**Crystals of space group P4/mmm that contain sulfur: formation energy and mean nearest-neighbour distance**

For each of 7 crystals of space group P4/mmm that contain sulfur, the file records the formation energy and mean nearest-neighbour distance as calculated with WC using SIESTA.

| crystal | formation energy (eV/atom) | mean nearest-neighbour distance (Å) |
|---|---|---|
| K2TaNbS6 | -1.14 | 2.606 |
| RbLaSn2S6 | -0.98 | 2.716 |
| La2NiSiS6 | -1.27 | 2.450 |
| KLaSn2S6 | -0.96 | 2.715 |
| BaCa2PbS | -1.15 | 2.952 |
| CsLaSn2S6 | -1.01 | 2.719 |
| NaLaSn2S6 | -0.87 | 2.712 |

No consistent link between formation energy and mean nearest-neighbour distance is apparent in these data. Along NaLaSn2S6 2.712 Å, KLaSn2S6 2.715 Å, RbLaSn2S6 2.716 Å, CsLaSn2S6 2.719 Å, where one element is swapped for its heavier group neighbour at each step, the mean nearest-neighbour distance rises steadily.